Calculated minimum direct gap and ionisation energy of films with (100) faces

Below are minimum direct gap and ionisation energy for 10 films with (100) faces. These are calculated values, obtained with PBE in Quantum ESPRESSO. The crystal structures were relaxed beforehand with PBEsol.

| crystal | crystal structure | film | minimum direct gap (eV) | ionisation energy (eV) |
|---|---|---|---|---|
| CdSO4(100) | Pmn2_1 | 13.0 Å | 3.44 | 7.610 |
| ZrGeO4(100) | I-4m2 | 7.6 Å | 3.09 | 6.612 |
| GeO2(100) | P4_12_12 | 9.9 Å | 3.10 | 8.309 |
| ZnGeN2(100) | Pna2_1 | 8.2 Å | 1.25 | 5.504 |
| SiGe(100) | Pmma | 3.9 Å, H-capped | 2.18 | 5.010 |
| Pb2SeS(100) | Pmn2_1 | 8.6 Å | 1.16 | 4.477 |
| ZrO2(100) | P4_2/nmc | 7.2 Å | 3.57 | 5.844 |
| ZrHfO4(100) | Pmmn | 3.6 Å | 3.76 | 6.064 |
| Sc2GeTe3Se(100) | Imm2 | 8.6 Å | 0.55 | 4.547 |
| Al3BiAs2(100) | I-4m2 | 4.2 Å | 1.11 | 4.584 |

A higher ionisation energy tends to go with a larger minimum direct gap. This is a tendency, not a strict rule. Compare GeO2(100) with ZrHfO4(100). The ionisation energy is 8.309 eV for GeO2(100) and 6.064 eV for ZrHfO4(100). The minimum direct gap is 3.10 eV for GeO2(100) and 3.76 eV for ZrHfO4(100), so GeO2(100) has the smaller minimum direct gap despite its higher ionisation energy.